The table lists band gap, mean nearest-neighbour distance and density for 17 crystals of space group C2/m that contain chlorine, calculated with rev-vdW-DF2 in VASP 6.6.1. Mean atomic mass is taken from the formula alone.

<table>
<tr><th>crystal</th><th>mean atomic mass (u)</th><th>band gap (eV)</th><th>mean nearest-neighbour distance (Å)</th><th>density (g/cm³)</th></tr>
<tr><td>ZnCl2</td><td>45</td><td>4.023</td><td>2.4726</td><td>3.55</td></tr>
<tr><td>Hg3Bi2S2Cl8</td><td>91</td><td>2.849</td><td>2.6111</td><td>5.64</td></tr>
<tr><td>PbHClO</td><td>65</td><td>2.846</td><td>1.7636</td><td>6.14</td></tr>
<tr><td>Cd3Bi2S2Cl8</td><td>74</td><td>2.647</td><td>2.6224</td><td>4.65</td></tr>
<tr><td>Zn3Bi2S2Cl8</td><td>64</td><td>2.629</td><td>2.5589</td><td>4.44</td></tr>
<tr><td>GaTlBr2Cl2</td><td>84</td><td>1.846</td><td>2.5984</td><td>5.16</td></tr>
<tr><td>MnCdCl4</td><td>52</td><td>1.781</td><td>2.5586</td><td>3.61</td></tr>
<tr><td>CrCl3</td><td>40</td><td>1.534</td><td>2.3412</td><td>2.99</td></tr>
<tr><td>NiPbCl4</td><td>68</td><td>0.970</td><td>2.5013</td><td>4.69</td></tr>
<tr><td>InCuCl4</td><td>53</td><td>0.462</td><td>2.5317</td><td>3.86</td></tr>
<tr><td>MnNi2Cl6</td><td>43</td><td>0.432</td><td>2.4028</td><td>3.48</td></tr>
<tr><td>BiCl</td><td>122</td><td>0.397</td><td>2.8486</td><td>6.48</td></tr>
<tr><td>MoCl3</td><td>51</td><td>0.304</td><td>2.4006</td><td>3.80</td></tr>
<tr><td>ZrHfBr4Cl2</td><td>83</td><td>0.000</td><td>2.5955</td><td>4.77</td></tr>
<tr><td>CdFeCl4</td><td>52</td><td>0.000</td><td>2.5056</td><td>3.76</td></tr>
<tr><td>CoCl2</td><td>43</td><td>0.000</td><td>2.4054</td><td>3.59</td></tr>
<tr><td>FeCuCl4</td><td>44</td><td>0.000</td><td>2.3959</td><td>3.48</td></tr>
</table>

The largest mean nearest-neighbour distance belongs to BiCl (2.8486 Å), the smallest mean nearest-neighbour distance to PbHClO (1.7636 Å). Crystals with a higher mean atomic mass mostly have a larger mean nearest-neighbour distance, with some exceptions. Compare PbHClO and ZnCl2. PbHClO has a higher mean atomic mass (65 u vs 45 u), but its mean nearest-neighbour distance is smaller: 1.7636 Å vs 2.4726 Å. NiPbCl4 is another exception: its mean atomic mass is higher than that of MnCdCl4 (68 u against 52 u), yet its mean nearest-neighbour distance is smaller (2.5013 Å against 2.5586 Å). PbHClO and Zn3Bi2S2Cl8 have nearly equal mean atomic mass (65 u, 64 u) but clearly different mean nearest-neighbour distance (1.7636 Å, 2.5589 Å). Mean nearest-neighbour distance is not monotonic down the group (Zn3Bi2S2Cl8 2.5589 Å, Cd3Bi2S2Cl8 2.6224 Å, Hg3Bi2S2Cl8 2.6111 Å).